This table lists the minimum direct gap and ionisation energy of 6 sheets that contain selenium. All values were calculated with HSE06@PBE in GPAW. All structures had already been relaxed with rev-vdW-DF2. The calculations here used those structures.

```
crystal                  form  minimum direct gap (eV)  ionisation energy (eV)
MoSe2    parallel, Se over Se                    2.099                    5.44
Sn2TeSe              2 layers                    1.045                    4.40
Sb2Se3               2 layers                    1.358                    5.31
ZrSe2                2 layers                    2.127                    5.98
ZrSeS                2 layers                    2.328                    6.30
WSe2                 2 layers                    2.224                    5.21
```

- In this set, ZrSeS has the highest ionisation energy: 6.30 eV. Sn2TeSe lies at the other end, with 4.40 eV.
- The minimum direct gap and the ionisation energy tend to rise together in this table. A crystal with a larger minimum direct gap will most often have a higher ionisation energy. A few may break the pattern.
- The trend does not hold for every pair. Compare WSe2 with MoSe2. The minimum direct gap of WSe2 is 2.224 eV, that of MoSe2 is 2.099 eV. But the ionisation energy of WSe2 is lower, at 5.21 eV against 5.44 eV.